Outward shift of the neighbours, maximum gap near the Fermi level and maximum shift of a host atom of selenium vacancies

The table covers 16 selenium vacancies. Their outward shift of the neighbours, maximum gap near the Fermi level and maximum shift of a host atom were not measured but calculated, using PBE as implemented in the unnamed code.

```
crystal     crystal structure                                                                              defect  mean outward shift of neighbours (Å)  max. gap near the Fermi level (eV)  max. shift of a host atom (Å)
SnSeS                       –                                                 Se vacancy, sheet, cell of 35 atoms                                  0.32                               0.956                            0.4
Sn4Se7S                     –                                   Se vacancy (site 7 of 7), sheet, cell of 35 atoms                                  0.29                               0.753                            0.4
Mg4TeSe3                  R3m  Se vacancy (site 1 of 3), −3% biaxial strain in the (0001) plane, cell of 31 atoms                                 -0.24                               1.179                            0.4
Tl3AsSe3                  R3m                                                        Se vacancy, cell of 27 atoms                                 -0.10                               0.415                            0.5
NaLaSeO                   R3m                                                        Se vacancy, cell of 27 atoms                                 -0.22                               1.255                            0.5
Sc2SeO2                I4/mmm                                                        Se vacancy, cell of 44 atoms                                 -0.09                               1.256                            0.5
GaCuSeS                    Cc              Se vacancy, +0.75% biaxial strain in the (001) plane, cell of 31 atoms                                  0.03                               0.572                            0.6
ZnHg2SeS2                P3m1                                                        Se vacancy, cell of 23 atoms                                 -0.34                               0.485                            0.6
Ga2CdSe4                  I-4                                                        Se vacancy, cell of 34 atoms                                 -0.14                               1.467                            0.7
Cd2SeS                   P3m1                                                        Se vacancy, cell of 35 atoms                                 -0.26                               1.228                            0.7
LiIn2CuSe4                I-4                                                        Se vacancy, cell of 31 atoms                                  0.05                               0.641                            0.7
ZnCd2Se2S               I-4m2                                                        Se vacancy, cell of 29 atoms                                 -0.06                               1.213                            0.7
Cd2TeSe                 P-4m2                                                        Se vacancy, cell of 31 atoms                                  0.04                               0.965                            0.8
MnSe                     R-3m                                                        Se vacancy, cell of 27 atoms                                 -0.32                               0.471                            0.8
Cd6TeSe2S3                 Cm                                          Se vacancy (site 2 of 2), cell of 35 atoms                                 -0.23                               0.960                            0.9
GaAuGeSe4                 I-4                                                        Se vacancy, cell of 34 atoms                                  0.43                               0.593                            1.2
```

No clear connection between the maximum gap near the Fermi level and the maximum shift of a host atom appeared in these data. The Se vacancy in SnSeS and the Se vacancy in Cd6TeSe2S3 had nearly the same maximum gap near the Fermi level (0.956 eV and 0.960 eV) but clearly different maximum shifts of a host atom (0.4 Å and 0.9 Å).